Results for crystals of space group P4/mmm that contain oxygen: band gaps

This table collects 18 crystals of space group P4/mmm that contain oxygen. Their band gaps were calculated with CP2K 2026.2 at the PBEsol level. Keep in mind that the mean atomic mass comes from the chemical formula, not from the calculations.

```
crystal,band gap (eV),mean atomic mass (u)
LaLuGa2O6,2.904,55
LaGa2BiO6,2.395,58
ZrHfPb2O6,2.339,78
RbHf2AlO6,2.333,57
ScAl2BiO6,2.301,40
RbScHf2O6,1.567,58
RbHf2InO6,1.377,65
ScNbPb2O6,1.285,65
YNbPb2O6,0.967,69
Ba2SrSn3O9,0.907,57
CaTi2SnO6,0.881,35
CaTa3Pb2O9,0.000,76
Ba2TiNbO6,0.000,51
La2AlBiO6,0.000,61
Ba2VMoO6,0.000,52
La2HgSnO6,0.000,69
NaInO,0.000,51
LaNbPb2O6,0.000,74
```

Take ScNbPb2O6 1.285 eV, YNbPb2O6 0.967 eV, LaNbPb2O6 0.000 eV: a single element moves down its group from one entry to the next, and the band gap goes down every time. The band gap does not follow the mean atomic mass in any obvious pattern within this set. Averaged over the 4 crystals that contain hafnium, the band gap is 1.904 eV. For the remaining crystals it is 0.831 eV. LaGa2BiO6 and Ba2SrSn3O9 have nearly the same mean atomic mass (58 u and 57 u), but their band gaps clearly differ: 2.395 eV against 0.907 eV.